Data: mean nearest-neighbour distance and density of crystals that contain lithium

Calculated mean nearest-neighbour distance and density of 18 crystals that contain lithium are given below. Method: SevenNet-0. Program: SevenNet. The mean atomic mass is not a calculated result. It follows from the formula.

| crystal | mean nearest-neighbour distance (Å) | mean atomic mass (u) | density (g/cm³) |
|---|---|---|---|
| BaCaLi2Zn2 (Amm2) | 2.995 | 53.7 | 3.4 |
| LiInTe2 (I-42d) | 2.787 | 94.2 | 4.6 |
| Li2InNi (F-43m) | 2.703 | 46.8 | 5.1 |
| LiYGa4 (P-6m2) | 2.691 | 62.5 | 5.5 |
| Li2CdSnS4 (Pmn2_1) | 2.445 | 46.7 | 3.3 |
| LiCuAgTeS3I (P1) | 2.430 | 66.1 | 4.4 |
| LiCoAs (P4/nmm) | 2.421 | 46.9 | 5.4 |
| K2LiF6 (P-62m) | 2.375 | 22.1 | 2.5 |
| LiTaNbInN4 (I-4m2) | 2.176 | 56.5 | 8.5 |
| SrLi2Nb2O7 (I4/mmm) | 2.063 | 33.3 | 4.5 |
| KLiTa2O6 (Amm2) | 2.027 | 50.4 | 6.5 |
| LiNiO2 (P4/mmm) | 1.954 | 24.4 | 4.8 |
| LiTi2BiO6 (R3) | 1.949 | 40.8 | 5.7 |
| Li2NiCuO4 (Imma) | 1.944 | 25.0 | 4.6 |
| Li4NiF7 (F-43m) | 1.880 | 18.3 | 2.4 |
| Li2AlGaO4 (Pc) | 1.858 | 21.8 | 3.3 |
| Li2MgSiO4 (P-3m1) | 1.832 | 16.3 | 2.5 |
| CaLi2SiO4 (I-42m) | 1.830 | 18.3 | 2.8 |

The mean nearest-neighbour distance of BaCaLi2Zn2, 2.995 Å, is the largest in the table. That of CaLi2SiO4, 1.830 Å, is the smallest. The table shows a tendency toward a larger mean nearest-neighbour distance in crystals with a higher mean atomic mass.

LiTaNbInN4 and Li2InNi depart from this. The mean atomic mass of LiTaNbInN4 is higher (56.5 u against 46.8 u), but its mean nearest-neighbour distance is smaller (2.176 Å against 2.703 Å). Likewise, LiTi2BiO6 has a higher mean atomic mass than K2LiF6 (40.8 u against 22.1 u) and still a smaller mean nearest-neighbour distance (1.949 Å against 2.375 Å). K2LiF6 and Li2AlGaO4 have nearly the same mean atomic mass (22.1 u and 21.8 u) but clearly different mean nearest-neighbour distances (2.375 Å and 1.858 Å).